# Crystals of the Cu3Au type: volume per atom and density

The volume per atom and density given here for 14 crystals of the Cu3Au type came from PBEsol+D3(BJ)+ATM calculations run in GPAW 26.7.0. The column of mean atomic mass was derived from the chemical formula alone and was not calculated.

```
crystal  mean atomic mass (u)  volume per atom (Å³)  density (g/cm³)
MnPt3                     160                  14.2            18.65
Pt3Sn                     176                  15.7            18.63
TiPt3                     158                  14.5            18.13
Rh3Ir                     125                  13.5            15.44
Co3W                       90                  11.0            13.61
PtMo3                     121                  14.8            13.57
Ni3Pt                      93                  11.6            13.33
CoPd3                      95                  13.4            11.68
Cu3Pd                      74                  12.0            10.29
Ni3Si                      51                  10.3             8.24
In3Sb                     117                  25.1             7.73
AlCu3                      54                  11.7             7.72
Ti3Sn                      66                  16.7             6.51
Al3Cu                      36                  14.3             4.20
```

MnPt3 came out with the highest density (18.65 g/cm³), while Al3Cu had the lowest (4.20 g/cm³). Where the density was higher, the mean atomic mass was mostly higher too. Not every pair followed it. Co3W had a higher density than In3Sb (13.61 g/cm³ against 7.73 g/cm³), but a mean atomic mass of 90 u, which was lower than the 117 u of In3Sb. In3Sb is the less dense of the two although its atoms are heavier. The reason is that they take up more room, with a volume per atom of 25.1 Å³ against 11.0 Å³ for Co3W. Averaged over the 5 crystals that contain platinum, the density was 16.46 g/cm³. For the remaining crystals the mean was 9.49 g/cm³. With almost equal densities, 7.73 g/cm³ for In3Sb and 7.72 g/cm³ for AlCu3, the two crystals still differed clearly in mean atomic mass: 117 u against 54 u.